The band gaps shown here for 8 crystals of two elements come from r2SCAN0 calculations run in VASP 6.6.1. Before these calculations, all structures had been relaxed with PBE. The mean atomic mass isn't a calculated result. It follows directly from the formula.

```
crystal  structure  mean atomic mass (u)  band gap (eV)
InP       wurtzite                    73            2.2
CdO      rock salt                    64            1.8
SrS      rock salt                    60            4.4
RuP2          Pnnm                    54            1.9
GeO2      P4_12_12                    35            6.3
TiO2          Pbcn                    27            5.1
SiO2          Pbcn                    20            8.7
CO2       P4_12_12                    15           10.1
```

On the whole, a higher mean atomic mass goes along with a smaller band gap in this table. Not every pair fits. The mean atomic mass of InP is higher than that of CdO (73 u against 64 u), and still the band gap of InP is larger (2.2 eV against 1.8 eV). The mean band gap is 6.4 eV across the 5 crystals that contain oxygen, compared with 2.8 eV across the others. The largest band gap in the table belongs to CO2, at 10.1 eV, and the smallest band gap belongs to CdO, at 1.8 eV.